### Calculated volume per atom, density and net spin moment per atom for crystals of space group P4/mmm

Below are 11 crystals of space group P4/mmm. For each, the volume per atom, density and net spin moment per atom are given. The values come from r2SCAN calculations in the unnamed plane-wave code.

```
crystal        volume per atom (Å³)  density (g/cm³)  net moment per atom (μB)
KFeBr4                       35.307              3.2                     0.000
Sr2CaRu3O9                   12.069              6.1                     0.417
ZrCrN2                       10.898              6.5                     0.781
Ti2NbPbO6                    11.721              7.0                     0.279
EuBi3                        31.220             10.4                     0.000
MnNi6Pt                      11.588             10.8                     1.088
MgTiPt2                      15.461             12.4                     0.149
MnCo2Ni2Pt2Ru                12.768             12.7                     1.336
MnPt                         14.768             14.1                     0.000
FePt                         13.901             15.0                     1.774
VAu3                         16.848             15.8                     0.000
```

Crystals that contain platinum: 5 entries, mean net spin moment per atom 0.869 μB. All others: mean net spin moment per atom 0.246 μB. In most cases a larger net spin moment per atom goes with a smaller volume per atom. This is a tendency, not a law. An exception: FePt has a larger net spin moment per atom than ZrCrN2 (1.774 μB against 0.781 μB). Its volume per atom is larger all the same (13.901 Å³ against 10.898 Å³).